For 13 crystals that contain sulfur, the table gives the density, shear modulus and elastic constant C33 obtained from SevenNet-0 calculations in SevenNet 0.13.0.

| crystal | density (g/cm³) | shear modulus (GPa) | C33 (GPa) |
|---|---|---|---|
| HfGeSO2 (P4/mmm) | 6.3 | 56.70 | 175 |
| Cd8Te4SeS3 (P3m1) | 5.2 | 9.84 | 61 |
| Cd6SeS5 (P3m1) | 4.7 | 11.99 | 80 |
| ZnBeS2 (P3m1) | 3.3 | 35.85 | 155 |
| LiGaS2 (I-42d) | 2.9 | 20.16 | 60 |
| Ca6SeSO4 (P-3m1) | 3.3 | 43.41 | 131 |
| Ce2TeS2 (P-3m1) | 5.4 | 19.53 | 66 |
| SrS2 (I4/mcm) | 3.4 | 14.77 | 62 |
| Cd2TeS (P3m1) | 5.1 | 10.25 | 62 |
| LuTaS4 (P-4m2) | 6.7 | 26.79 | 176 |
| BaPbSeS (R3m) | 5.9 | 14.50 | 57 |
| CaMg2Sn2S5 (I4/mmm) | 3.6 | 18.03 | 97 |
| Pb2SeS (R-3m) | 7.6 | 21.04 | 62 |

Of all entries, HfGeSO2 shows the highest shear modulus and Cd8Te4SeS3 the lowest, with 56.70 GPa and 9.84 GPa respectively. Taken over the whole table, a higher elastic constant C33 is mostly found together with a higher shear modulus. With a shear modulus of 20.16 GPa, LiGaS2 exceeds Cd6SeS5 (11.99 GPa) in this respect, yet the elastic constant C33 of LiGaS2, 60 GPa, is lower than that of Cd6SeS5, 80 GPa. Also at odds with the tendency are Pb2SeS and CaMg2Sn2S5. With 21.04 GPa against 18.03 GPa, Pb2SeS has the higher shear modulus, while its elastic constant C33 is lower (62 GPa compared with 97 GPa for CaMg2Sn2S5). The 3 crystals that contain cadmium have a mean shear modulus of 10.69 GPa, the others one of 27.08 GPa.